**Poisson's ratio and shear modulus of crystals of space group P-6m2 that contain tungsten**

What follows are the calculated Poisson's ratio and shear modulus of 7 crystals of space group P-6m2 that contain tungsten. The method was r2SCAN, and the program was the unnamed code.

| crystal | Poisson's ratio | shear modulus (GPa) |
|---|---|---|
| TiCo6W | 0.28 | 144.2 |
| NbCo6W | 0.28 | 144.9 |
| TaCo6W | 0.28 | 148.8 |
| VW3N4 | 0.28 | 203.5 |
| HfWN2 | 0.23 | 209.0 |
| VW2N3 | 0.26 | 216.2 |
| WMo2C3 | 0.21 | 267.0 |

Of all the crystals here, WMo2C3 has the highest shear modulus, at 267.0 GPa. TiCo6W has the lowest, at 144.2 GPa. Look down the table, and a pattern appears. A higher shear modulus generally goes with a lower Poisson's ratio.

The tendency does not hold for VW2N3 and HfWN2. Of the two, VW2N3 has the higher shear modulus, at 216.2 GPa compared with 209.0 GPa. But its Poisson's ratio of 0.26 is higher than the 0.23 of HfWN2. On average, the shear modulus is 146.0 GPa for the 3 crystals that contain cobalt. For the rest, it is 223.9 GPa.